### Maximum zone-centre phonon frequency without LO shift and transverse speed of sound of crystals of space group P4/mmm that contain iron

For 9 crystals of space group P4/mmm that contain iron I computed the maximum zone-centre phonon frequency without LO shift and transverse speed of sound using PBEsol as implemented in the unnamed code. The values are collected below.

\begin{tabular}{lrr}
\hline
crystal & max. phonon at Γ, no LO shift (cm⁻¹) & transverse speed of sound (km/s) \\
\hline
V2AlFe3 & 389.05 & 3.957 \\
Al5Fe3 & 440.95 & 4.590 \\
FeNi & 301.75 & 3.446 \\
FePdPt2 & 220.67 & 2.339 \\
Mn4FeCo3 & 312.85 & 3.586 \\
Ba2NbFeO6 & 601.35 & 3.659 \\
Fe5Ni4Pt & 295.36 & 3.225 \\
Al5FeCu4 & 425.28 & 3.164 \\
SrFeO2 & 499.97 & 3.721 \\
\hline
\end{tabular}

In this set the maximum zone-centre phonon frequency without LO shift is lowest for FePdPt2 (220.67 cm⁻¹) and highest for Ba2NbFeO6 (601.35 cm⁻¹). On the whole, the maximum zone-centre phonon frequency without LO shift is higher where the transverse speed of sound is higher. Compare V2AlFe3 with Ba2NbFeO6: the first has the higher transverse speed of sound (3.957 km/s against 3.659 km/s) and still the lower maximum zone-centre phonon frequency without LO shift (389.05 cm⁻¹ against 601.35 cm⁻¹). Another case that does not fit is FeNi compared with Al5FeCu4. The transverse speed of sound of FeNi is higher (3.446 km/s for FeNi, 3.164 km/s for Al5FeCu4), while its maximum zone-centre phonon frequency without LO shift is lower (301.75 cm⁻¹ for FeNi, 425.28 cm⁻¹ for Al5FeCu4).